Here are effective electron mass, mean nearest-neighbour distance and refractive index for 8 crystals of space group C2/m. None of these are measured. They were calculated with PBEsol in the unnamed code.

```
crystal,electron mass (mₑ),mean nearest-neighbour distance (Å),long-wavelength refractive index
La2ScAlO6,0.95,2.02,2.235
Pb2TeO5,0.61,2.02,2.265
ScAlIn2O6,0.30,1.96,2.226
ThZr2O6,1.49,2.06,2.128
ScAlGa2O6,0.34,1.86,2.113
Y2ScAlO6,0.93,1.98,2.132
Pb2SO5,0.57,1.79,2.033
Lu2ScAlO6,0.55,1.97,2.128
```

Compare mean nearest-neighbour distance and effective electron mass. In most cases, the crystal with the larger mean nearest-neighbour distance also has the larger effective electron mass. Compare ScAlIn2O6 with Pb2SO5. ScAlIn2O6 has the larger mean nearest-neighbour distance: 1.96 Å against 1.79 Å. Its effective electron mass is smaller, though: 0.30 mₑ against 0.57 mₑ. The largest mean nearest-neighbour distance in the table belongs to ThZr2O6. The smallest belongs to Pb2SO5.

Keep in mind that some of these crystals exist only on paper. The calculations do not show which ones can be made.